Lattice parameter a, maximum zone-centre phonon frequency without LO shift, density and elastic constant C12 of crystals of space group R3m

Take 6 crystals of space group R3m. Their lattice parameter a, maximum zone-centre phonon frequency without LO shift, density and elastic constant C12 were worked out with PW91 in SIESTA, and that is what the table shows.

| crystal | a (Å) | max. phonon at Γ, no LO shift (cm⁻¹) | density (g/cm³) | C12 (GPa) |
|---|---|---|---|---|
| In2SbP | 4.4700 | 283.7 | 5.01 | 29.9 |
| GaBP2 | 3.5696 | 745.1 | 3.61 | 44.7 |
| AlInO3 | 3.2937 | 636.4 | 5.54 | 133.8 |
| MgGeN2 | 3.2627 | 775.9 | 4.12 | 85.2 |
| ZnGeN2 | 3.2399 | 732.7 | 5.70 | 114.9 |
| TiWCN | 3.0610 | 691.9 | 10.44 | 165.4 |

Looking across the table, a higher elastic constant C12 tends to come with a smaller lattice parameter a. The tendency does not hold for every pair. AlInO3 has the higher elastic constant C12 (133.8 GPa against 85.2 GPa for MgGeN2), yet its lattice parameter a of 3.2937 Å is larger than that of MgGeN2, at 3.2627 Å.

Averaged over the 3 crystals that contain nitrogen, the elastic constant C12 is 121.8 GPa. For the remaining ones it is 69.5 GPa. Of all the crystals here, the elastic constant C12 is highest for TiWCN (165.4 GPa) and lowest for In2SbP (29.9 GPa).